The table lists the maximum shift of a host atom and density of states near the Fermi level of 9 point defects in crystals that contain copper, calculated with LDA in VASP.

| crystal | crystal structure | defect | max. shift of a host atom (Å) | DOS within 0.4 eV of the Fermi level (states/eV per atom) |
|---|---|---|---|---|
| BaCu3O4 | Cmmm | Cu vacancy (site 1 of 2), cell of 31 atoms | 0.13 | 0.344 |
| BaCuP | P6_3/mmc | Cu vacancy, cell of 23 atoms | 0.11 | 0.312 |
| YCu4Pt | F-43m | Y vacancy, cell of 23 atoms | 0.07 | 0.417 |
| Al2CoCu | P4/mmm | Co-on-Al antisite, cell of 32 atoms | 0.08 | 0.528 |
| CuSnO2 | Pm | Sn vacancy (site 3 of 3), cell of 23 atoms | 0.32 | 0.424 |
| Cu2IN | I-4m2 | N vacancy, cell of 35 atoms | 0.12 | 0.641 |
| Cu | fcc | Cu vacancy, cell of 26 atoms | 0.03 | 0.298 |
| Hf2Cu | I4/mmm | Cu vacancy, cell of 26 atoms | 0.10 | 0.571 |
| Be3Cu | C2/m | Be vacancy (site 2 of 3), cell of 23 atoms | 0.17 | 0.179 |

The smallest maximum shift of a host atom, 0.03 Å, belongs to the Cu vacancy in Cu, and the largest, 0.32 Å, to the Sn vacancy in CuSnO2. No consistent trend links the density of states near the Fermi level to the maximum shift of a host atom here.